**Maximum zone-centre phonon frequency without LO shift, elastic constant C11 and density for a set of crystals of space group I-4m2**

The table lists the maximum zone-centre phonon frequency without LO shift, elastic constant C11 and density of 11 crystals of space group I-4m2, calculated with Stillinger-Weber in LAMMPS.

\begin{tabular}{lrrr}
\hline
crystal & max. phonon at Γ, no LO shift (cm⁻¹) & C11 (GPa) & density (g/cm³) \\
\hline
Zn5TeSe2S2 & 443 & 143.48 & 4.914 \\
Cd4HgS5 & 381 & 115.63 & 5.407 \\
Zn5Te3Se2 & 310 & 116.43 & 5.509 \\
Zn2HgTe2Se & 304 & 76.31 & 6.580 \\
Cd2HgTe3 & 199 & 68.70 & 6.601 \\
Cd2HgTe2Se & 239 & 74.76 & 6.632 \\
ZnHg2SeS2 & 429 & 103.85 & 7.009 \\
ZnHg6S7 & 427 & 109.78 & 7.295 \\
Hg5TeS4 & 345 & 86.79 & 7.858 \\
Hg3TeS2 & 341 & 75.04 & 7.940 \\
Hg5Te3Se2 & 204 & 68.41 & 8.164 \\
\hline
\end{tabular}

- The highest maximum zone-centre phonon frequency without LO shift in the table belongs to Zn5TeSe2S2 (443 cm⁻¹), the lowest maximum zone-centre phonon frequency without LO shift to Cd2HgTe3 (199 cm⁻¹).
- Maximum zone-centre phonon frequency without LO shift and elastic constant C11 are positively correlated in this set: crystals whose maximum zone-centre phonon frequency without LO shift is higher mostly have a higher elastic constant C11.
- The trend does not hold for ZnHg2SeS2 and Zn5Te3Se2. Although the maximum zone-centre phonon frequency without LO shift of ZnHg2SeS2, 429 cm⁻¹, is higher than that of Zn5Te3Se2, 310 cm⁻¹, the elastic constant C11 of ZnHg2SeS2 (103.85 GPa) is lower than that of Zn5Te3Se2 (116.43 GPa).
- A similar maximum zone-centre phonon frequency without LO shift does not imply a similar elastic constant C11: Zn5Te3Se2 and Zn2HgTe2Se agree closely in maximum zone-centre phonon frequency without LO shift (310 cm⁻¹ and 304 cm⁻¹), yet their elastic constants C11 are 116.43 GPa and 76.31 GPa.
- Among the entries, 6 crystals contain sulfur. Their mean maximum zone-centre phonon frequency without LO shift is 394 cm⁻¹, against 251 cm⁻¹ for the rest of the table.